For 9 crystals that contain sulfur, the electronic permittivity and bulk modulus were calculated with PBE using VASP 6.6.1, and the table gives the results.

| crystal | structure | electronic relative permittivity | bulk modulus (GPa) |
|---|---|---|---|
| BeS | wurtzite | 5.3 | 92 |
| Al2CS | R3m | 7.0 | 88 |
| Ca4SO3 | Pm-3m | 4.3 | 83 |
| Yb2SO | P4/mmm | 4.8 | 79 |
| Zn3BeS4 | P-43m | 5.7 | 75 |
| Zn2SeS | R3m | 6.6 | 63 |
| Ca4S3O | Pm-3m | 4.9 | 63 |
| MgZn2SeS2 | P3m1 | 5.6 | 60 |
| RbLiSO4 | P6_3 | 2.3 | 34 |

The electronic permittivity does not follow the bulk modulus in any clear way here. Al2CS has the highest electronic permittivity, 7.0, while RbLiSO4 has the lowest, 2.3.